## Results: net spin moment per atom and formation energy of crystals of space group Cmcm

This section reports the net spin moment per atom and formation energy of 10 crystals of space group Cmcm. The values were calculated with VASP, using PBE+U.

| crystal | net moment per atom (μB) | formation energy (eV/atom) |
|---|---|---|
| KGd2Cu3S5 | 1.273 | -1.450 |
| GdGa4Cu | 1.186 | -0.383 |
| NaZrMnF7 | 0.500 | -3.540 |
| KZrMnF7 | 0.500 | -3.619 |
| RbZrMnF7 | 0.500 | -3.622 |
| RbZrFeF7 | 0.400 | -3.500 |
| CaLaNiO4 | 0.143 | -2.694 |
| VNi2BiO6 | 0.000 | -1.763 |
| GaNiF5 | 0.000 | -2.606 |
| Eu2In3Au | 0.000 | -0.563 |

The formation energies and net spin moments per atom in the table show no consistent connection. The 3 crystals that contain nickel have a mean net spin moment per atom of 0.048 μB, against 0.623 μB for the rest.